**Computed mean nearest-neighbour distance, maximum zone-centre phonon frequency without LO shift and minimum optical phonon frequency, crystals that contain nitrogen**

Entries: 13 crystals that contain nitrogen. Columns: mean nearest-neighbour distance, maximum zone-centre phonon frequency without LO shift and minimum optical phonon frequency, as calculated with PET-MAD-S 1.6 in UPET.

| crystal | mean nearest-neighbour distance (Å) | max. phonon at Γ, no LO shift (cm⁻¹) | min. optical phonon at Γ (cm⁻¹) |
|---|---|---|---|
| In7P3N4 (R3m) | 2.271 | 564 | 31 |
| YSc4N5 (Immm) | 2.241 | 643 | 154 |
| Ga5In3As4N4 (P3m1) | 2.204 | 635 | 29 |
| YInB2N4 (Pmmm) | 2.181 | 746 | −723 |
| HfTi2CN2 (I4mm) | 2.118 | 659 | 143 |
| Al5P3N2 (R3m) | 2.086 | 726 | 83 |
| ScAlIn4N6 (P3m1) | 2.075 | 760 | 50 |
| Si2CN (R-3m) | 2.038 | 676 | 117 |
| Ge3Sn3N8 (Imm2) | 1.994 | 845 | 113 |
| TaAl2WN4 (P3m1) | 1.916 | 844 | 46 |
| GaAl3N4 (Pmm2) | 1.897 | 761 | 189 |
| Si5PbN8 (I-4) | 1.756 | 1031 | 124 |
| ZnH8Br2N4 (C2/m) | 1.300 | 3377 | 47 |

In most cases a larger mean nearest-neighbour distance comes with a lower maximum zone-centre phonon frequency without LO shift. The comparison between YInB2N4 and Si2CN breaks the pattern. The mean nearest-neighbour distance is 2.181 Å for YInB2N4 and 2.038 Å for Si2CN, but the maximum zone-centre phonon frequency without LO shift of YInB2N4, 746 cm⁻¹, is higher than the 676 cm⁻¹ found for Si2CN. The mean nearest-neighbour distance spans 1.300 Å (ZnH8Br2N4) to 2.271 Å (In7P3N4). Where the table gives a negative frequency, the mode is imaginary. This form of the structure is thus not stable.